## Computed minimum direct gaps of crystals that contain iodine

The following values are calculated, not measured: minimum direct gaps for 11 crystals that contain iodine, obtained with GLLB-SC in GPAW. The geometries used here come from an earlier relaxation with PBE. The mean atomic mass requires no calculation beyond the formula itself.

| crystal | mean atomic mass (u) | minimum direct gap (eV) |
|---|---|---|
| LiI (rock salt) | 66.92 | 7.02 |
| Ca2Cd2SbAsI2 (Fmm2) | 94.43 | 2.46 |
| Ba3SrI4O2 (Cm) | 103.92 | 6.20 |
| KAgIBr (R3m) | 88.44 | 4.08 |
| AgI (zinc blende) | 117.39 | 2.53 |
| CsPbI3 (cubic perovskite) | 144.16 | 2.57 |
| CsPbI3 (I4/mcm) | 144.16 | 2.76 |
| Mg2AsI (R3m) | 62.61 | 2.19 |
| ScSnSe2I (I-4m2) | 89.70 | 1.32 |
| CuI (zinc blende) | 95.22 | 2.54 |
| Rb2SnI6 (Fm-3m) | 116.78 | 0.80 |

I see no clear relation between the mean atomic mass and the minimum direct gap in this table.